The table lists volume per atom and density for 12 crystals of space group Pna2_1, calculated with PET-OMat-S+D3(BJ) in UPET 0.3.1.

```
crystal	volume per atom (Å³)	density (g/cm³)
MgGeP2	21.8	3.021
ZnCl2	24.7	3.050
MgSiN2	10.6	3.156
Al2O3	9.1	3.729
MgGeAs2	24.6	4.157
ZnGeP2	19.8	4.202
CdP2	23.0	4.202
MgGeN2	11.8	4.398
MgGeSb2	31.2	4.532
ZnGeAs2	22.6	5.285
TiZnO3	10.1	5.288
ZnGeN2	11.5	6.007
```

Density and volume per atom show no clear relation in this table. Densities are obtained as mean atomic mass (u) divided by volume per atom (Å³), times 1.6605 for g/cm³.

Averaged over the 5 crystals that contain zinc, the density is 4.766 g/cm³. Over the others it is 3.885 g/cm³. The density is highest for ZnGeN2 (6.007 g/cm³) and lowest for MgGeP2 (3.021 g/cm³).